Crystals of space group Amm2 and their density and Young's modulus

The density and Young's modulus of 7 crystals of space group Amm2 are given below. Each value is a calculated result. The calculations used PBEsol in the unnamed code.

\begin{tabular}{lrr}
\hline
crystal & density (g/cm³) & Young's modulus (GPa) \\
\hline
Ta2WCN2 & 15.377 & 646 \\
Ta5Mo3N8 & 13.249 & 483 \\
W2Si3Ge & 10.565 & 440 \\
Ti3Ag5 & 8.569 & 101 \\
AlInBi2 & 8.541 & 64 \\
Al4SiSnO10 & 4.241 & 248 \\
KNaY4Cu2S8 & 3.880 & 83 \\
\hline
\end{tabular}

The density ranges from 3.880 g/cm³ to 15.377 g/cm³. The low end is KNaY4Cu2S8. The high end is Ta2WCN2. The density mostly grows with the Young's modulus. A few crystals may break this pattern. An exception: Al4SiSnO10 has a Young's modulus of 248 GPa, above the 101 GPa of Ti3Ag5. Its density, 4.241 g/cm³, is lower than the 8.569 g/cm³ of Ti3Ag5.